This table collects calculated formation energy, density and density of states near the Fermi level for 10 crystals of four elements. The calculations used TM and were carried out in VASP 6.6.1.

| crystal | formation energy (eV/atom) | density (g/cm³) | DOS within 0.2 eV of the Fermi level (states/eV per atom) |
|---|---|---|---|
| RhIrWMo (Pmmm) | -0.2341 | 16.29 | 0.49 |
| AlIrWMo (Pmmm) | -0.2455 | 14.03 | 0.47 |
| PtIrWMo (Pmmm) | -0.2662 | 18.59 | 0.58 |
| Ta2WMoN4 (Pmm2) | -0.7557 | 13.83 | 0.40 |
| Ta2WMoP4 (Pmm2) | -0.7881 | 10.68 | 0.38 |
| Ta2NbVN4 (Pmm2) | -1.2402 | 11.32 | 0.07 |
| HfTa2NbN4 (Pmm2) | -1.3180 | 12.99 | 0.42 |
| ZrHfTiN3 (Imm2) | -1.8401 | 8.98 | 0.39 |
| Ba2ScZrO6 (Fm-3m) | -3.2006 | 5.68 | 0.70 |
| Ba2ScHfO6 (Fm-3m) | -3.2471 | 6.76 | 0.70 |

- Of the crystals in the table, PtIrWMo has the highest density, at 18.59 g/cm³, and Ba2ScZrO6 has the lowest density, at 5.68 g/cm³.
- As a rule, the formation energy rises as the density rises, although individual crystals deviate.
- One exception is HfTa2NbN4 compared with Ta2WMoP4. Its density of 12.99 g/cm³ exceeds the 10.68 g/cm³ of Ta2WMoP4, while its formation energy of -1.3180 eV/atom is lower than the -0.7881 eV/atom of Ta2WMoP4.
- The 3 crystals that contain iridium have a mean density of 16.30 g/cm³, against 10.03 g/cm³ for the others.